**Formation energy, volume per atom, band gap and density for a set of crystals that contain oxygen**

Below, 13 crystals that contain oxygen are listed together with their formation energy, volume per atom, band gap and density. All values were computed in ABINIT 10.8.3 with PBE.

\begin{tabular}{lrrrr}
\hline
crystal & formation energy (eV/atom) & volume per atom (Å³) & band gap (eV) & density (g/cm³) \\
\hline
LuYO3 (P3m1) & -3.4601 & 13.4 & 4.12 & 7.75 \\
Ba2SrHf3O9 (P4/mmm) & -3.3180 & 14.6 & 3.66 & 7.90 \\
TiO2 (P3\_121) & -3.0139 & 20.0 & 3.39 & 2.21 \\
MgO (wurtzite) & -2.6009 & 12.2 & 3.42 & 2.75 \\
ZrTiPb2O6 (P4/mmm) & -2.3161 & 13.6 & 1.74 & 7.90 \\
AlGa3O6 (R3) & -2.0676 & 9.7 & 3.07 & 5.68 \\
TaBiO4 (Cmmm) & -2.0554 & 14.5 & 1.95 & 8.66 \\
SiGeO4 (Pnc2) & -2.0190 & 8.6 & 3.08 & 5.28 \\
HfSnPb2O6 (Fm-3m) & -1.9040 & 14.1 & 2.52 & 9.48 \\
AlIn3O6 (R3) & -1.8202 & 12.0 & 1.59 & 6.49 \\
KSbO3 (R-3) & -1.5567 & 16.1 & 2.65 & 4.30 \\
LiBiO3 (C2/c) & -1.1153 & 14.2 & 0.93 & 6.15 \\
KAuSeO6 (P312) & -0.5482 & 15.4 & 1.49 & 4.94 \\
\hline
\end{tabular}

LuYO3 and LiBiO3 mark the two ends of the band gap range, at 4.12 eV and 0.93 eV respectively. A larger band gap is, for most entries, accompanied by a lower formation energy. One exception concerns SiGeO4 and ZrTiPb2O6. The band gap is larger for SiGeO4 (3.08 eV) than for ZrTiPb2O6 (1.74 eV), whereas the formation energy is higher for SiGeO4 (-2.0190 eV/atom) than for ZrTiPb2O6 (-2.3161 eV/atom). The comparison of KSbO3 with TaBiO4 also departs from the trend. Although the band gap of KSbO3 is larger (2.65 eV compared with 1.95 eV), its formation energy of -1.5567 eV/atom is higher than the -2.0554 eV/atom found for TaBiO4.